Below are band gap, surface energy and ionisation energy of 7 films that contain gallium. None of the values is measured. They were computed in VASP 6.6.1 with PBEsol.

| crystal | crystal structure | film | band gap (eV) | surface energy (J/m²) | ionisation energy (eV) |
|---|---|---|---|---|---|
| AlGaCu2O4(001) | Pnnm | 7.3 Å | 1.0 | 1.265 | 4.761 |
| GaIn2P3(010) | Imm2 | 18.2 Å | 1.0 | 0.724 | 5.070 |
| GaInN2(010) | Pmc2_1 | 17.5 Å | 0.5 | 1.557 | 5.171 |
| Al2GaP2N(11-20) | P3m1 | 3.6 Å | 1.8 | 0.470 | 5.670 |
| GaAgBrN(11-20) | R3m | 6.7 Å | 0.9 | 0.488 | 5.754 |
| GaAlN2(010) | Cm | 6.3 Å | 2.3 | 2.124 | 5.936 |
| MgGaInO4(11-20) | R3m | 6.7 Å | 1.8 | 1.213 | 6.127 |

Knowing the surface energy of a crystal here says little about its band gap. GaAlN2(010) has the highest surface energy in the table: 2.124 J/m². Al2GaP2N(11-20) has the lowest: 0.470 J/m².